The table lists the band gap, Young's modulus and transverse speed of sound of 7 crystals that contain selenium, calculated with PBEsol in SIESTA 5.4.2.

```
crystal	structure	band gap (eV)	Young's modulus (GPa)	transverse speed of sound (km/s)
Hg2SeS	P3m1	0.00	29.30	1.157
HgSe	wurtzite	0.00	31.04	1.181
Na3BiSe4	I-43m	0.00	22.50	1.335
Ga2CuAgSe4	I-4	0.16	51.93	1.869
LiYTeSe	P3m1	0.86	60.65	2.208
Mg2TeSe	P-6m2	1.18	64.47	2.348
Ge2SeS	P4/mmm	0.00	112.00	3.018
```

The transverse speed of sound ranges from 1.157 km/s for Hg2SeS to 3.018 km/s for Ge2SeS. Crystals with a higher transverse speed of sound mostly have a higher Young's modulus as well. Compare Na3BiSe4 and Hg2SeS. The transverse speed of sound is 1.335 km/s for Na3BiSe4 and 1.157 km/s for Hg2SeS, and the Young's modulus is 22.50 GPa for Na3BiSe4 and 29.30 GPa for Hg2SeS. The crystal with the higher transverse speed of sound thus has the lower Young's modulus, against the tendency.